**Calculated density and lattice parameter a of crystals with the cubic perovskite structure**

Calculated values of density and lattice parameter a are tabulated for 6 crystals with the cubic perovskite structure. The method is revPBE and the program SIESTA.

\begin{tabular}{lrr}
\hline
crystal & density (g/cm³) & a (Å) \\
\hline
ScInO3 & 5.0 & 4.0881 \\
SrNbO3 & 5.5 & 4.0899 \\
BaTaO3 & 8.6 & 4.1418 \\
SnPbO3 & 8.5 & 4.1851 \\
BaSnO3 & 6.7 & 4.2244 \\
TiPbS3 & 5.2 & 4.8186 \\
\hline
\end{tabular}

Of all the entries, BaTaO3 has the highest density, at 8.6 g/cm³. The lowest is that of ScInO3, at 5.0 g/cm³. The lattice parameter a does not follow the density in any evident way in these data.